Table of band gap, density and volume per atom for crystals that contain lead

The values in this table are calculated band gap, density and volume per atom for 14 crystals that contain lead, obtained with LDA+U as implemented in SIESTA. No calculation is needed for the mean atomic mass, which follows from the formula.

| crystal | structure | band gap (eV) | mean atomic mass (u) | density (g/cm³) | volume per atom (Å³) |
|---|---|---|---|---|---|
| CaPbC2O6 | R-3 | 4.0 | 36.7 | 4.78 | 12.767 |
| CaTiPb2O6 | P4mm | 0.9 | 59.8 | 7.40 | 13.420 |
| Zr2TiPb3O9 | Pm | 2.4 | 66.4 | 8.18 | 13.485 |
| SrHfTiPbO6 | I-4 | 2.8 | 61.7 | 8.20 | 12.499 |
| ZrTi2Pb3O9 | P4mm | 1.9 | 63.5 | 8.28 | 12.739 |
| PbTiO3 | cubic perovskite | 1.9 | 60.6 | 8.42 | 11.948 |
| Ti2SnPb3O9 | P4mm | 2.0 | 65.3 | 8.61 | 12.606 |
| CaHf2PbO6 | Pmm2 | 3.2 | 70.0 | 8.66 | 13.430 |
| Ti2SnPb3O9 | Cmmm | 2.6 | 65.3 | 8.68 | 12.505 |
| TiSnPb2O6 | Amm2 | 2.1 | 67.7 | 8.72 | 12.896 |
| HfTi2Pb3O9 | P4mm | 1.9 | 69.3 | 9.13 | 12.608 |
| TiPb3O5 | I4/mcm | 1.4 | 83.3 | 9.32 | 14.839 |
| HfTiPb2O6 | P4mm | 2.0 | 73.7 | 9.49 | 12.898 |
| HfTiPb2O6 | I4/m | 2.3 | 73.7 | 9.68 | 12.640 |

- Where the mean atomic mass is higher, the density is mostly higher too.
- Zr2TiPb3O9 and PbTiO3 go against this tendency. The mean atomic mass of Zr2TiPb3O9 is higher (66.4 u against 60.6 u), yet its density is lower: 8.18 g/cm³ against 8.42 g/cm³.
- Zr2TiPb3O9 has the heavier atoms yet is the less dense of the two. Its atoms take up more room, with a volume per atom of 13.485 Å³ against 11.948 Å³ for PbTiO3. Since density is mean atomic mass divided by volume per atom, this larger volume accounts for the lower density.
- Another case runs against the trend: CaHf2PbO6 has a higher mean atomic mass than TiSnPb2O6 (70.0 u and 67.7 u), but the density of CaHf2PbO6 is lower, with 8.66 g/cm³ against 8.72 g/cm³.
- The highest density in the table belongs to HfTiPb2O6 (I4/m), at 9.68 g/cm³, and the lowest to CaPbC2O6, at 4.78 g/cm³.